**Comparing band gap, extinction coefficient at 589 nm and refractive index at 589 nm in crystals of three elements**

The table below collects the band gap, extinction coefficient at 589 nm and refractive index at 589 nm for 10 crystals of three elements, computed with PBEsol in GPAW 26.7.0. The mean atomic mass column isn't a calculated result, since it simply follows from the formula.

```json
[
  {"crystal": "Ti3NbAl12", "structure": "Im-3m", "band gap (eV)": 0.0, "mean atomic mass (u)": 35, "extinction coefficient at 589 nm": 2.7, "refractive index at 589 nm": 2.88},
  {"crystal": "CuAsN2", "structure": "P1", "band gap (eV)": 0.0, "mean atomic mass (u)": 42, "extinction coefficient at 589 nm": 1.1, "refractive index at 589 nm": 2.27},
  {"crystal": "FeRuSi4", "structure": "P4/mmm", "band gap (eV)": 0.0, "mean atomic mass (u)": 45, "extinction coefficient at 589 nm": 1.9, "refractive index at 589 nm": 3.77},
  {"crystal": "FeRuSi4", "structure": "Pmma", "band gap (eV)": 0.0, "mean atomic mass (u)": 45, "extinction coefficient at 589 nm": 1.8, "refractive index at 589 nm": 3.99},
  {"crystal": "Al2TeS2", "structure": "I4_1md", "band gap (eV)": 2.6, "mean atomic mass (u)": 49, "extinction coefficient at 589 nm": 0.0, "refractive index at 589 nm": 2.89},
  {"crystal": "TaTlF8", "structure": "Amm2", "band gap (eV)": 1.7, "mean atomic mass (u)": 54, "extinction coefficient at 589 nm": 0.0, "refractive index at 589 nm": 1.84},
  {"crystal": "LaYO3", "structure": "cubic perovskite", "band gap (eV)": 2.1, "mean atomic mass (u)": 55, "extinction coefficient at 589 nm": 0.0, "refractive index at 589 nm": 2.64},
  {"crystal": "Hf3NbAl12", "structure": "Im-3m", "band gap (eV)": 0.0, "mean atomic mass (u)": 60, "extinction coefficient at 589 nm": 2.9, "refractive index at 589 nm": 2.72},
  {"crystal": "Ba3PbO4", "structure": "Amm2", "band gap (eV)": 1.7, "mean atomic mass (u)": 85, "extinction coefficient at 589 nm": 0.0, "refractive index at 589 nm": 2.66},
  {"crystal": "Pb3Te2Se", "structure": "I4/mmm", "band gap (eV)": 0.3, "mean atomic mass (u)": 159, "extinction coefficient at 589 nm": 5.4, "refractive index at 589 nm": 5.34}
]
```

There's a trend here: go to a larger band gap and the extinction coefficient at 589 nm tends to be lower. One exception is Pb3Te2Se against CuAsN2: Pb3Te2Se has the larger band gap (0.3 eV against 0.0 eV), yet its extinction coefficient at 589 nm is higher, 5.4 against 1.1.